Calculated distance to the site's neighbours, maximum atomic spin moment and change in volume per atom of arsenic-doped crystals

The table below gives the distance to the site's neighbours, maximum atomic spin moment and change in volume per atom of 8 arsenic-doped crystals. All values were obtained from PBEsol calculations carried out in VASP.

| crystal | crystal structure | defect | mean distance to neighbours (Å) | max. spin moment of an atom (μB) | change in volume (%) |
|---|---|---|---|---|---|
| CaTe2 | Pa-3 | As-doped, cell of 24 atoms | 2.559 | 0.249 | −1.1 |
| K3SbTe4 | I-43m | As-doped, cell of 32 atoms | 2.558 | 0.309 | −1.4 |
| Ba2HfTiO6 | P4mm | As-doped, cell of 30 atoms | 2.556 | 0.334 | 7.8 |
| SnO2 | I4_1/amd | As-doped, cell of 30 atoms | 2.525 | 0.387 | 4.5 |
| YTaO4 | P2/c | As-doped, cell of 24 atoms | 2.416 | 0.291 | 5.6 |
| Fe3Si | Fm-3m | As-doped, cell of 32 atoms | 2.409 | 2.486 | 0.6 |
| CoPdSi | P-62m | As-doped, cell of 27 atoms | 2.391 | 0.587 | 0.8 |
| SiO2 | C2 | As-doped, cell of 24 atoms | 2.339 | 0.391 | 0.2 |

At 2.559 Å, the distance to the site's neighbours of As-doped CaTe2 is the largest in the set. The smallest value, 2.339 Å, belongs to As-doped SiO2. Crystals with a larger maximum atomic spin moment generally have a smaller distance to the site's neighbours. This tendency is not without exceptions. As-doped Ba2HfTiO6 has a larger maximum atomic spin moment than As-doped YTaO4 (0.334 μB against 0.291 μB), yet its distance to the site's neighbours is larger (2.556 Å against 2.416 Å).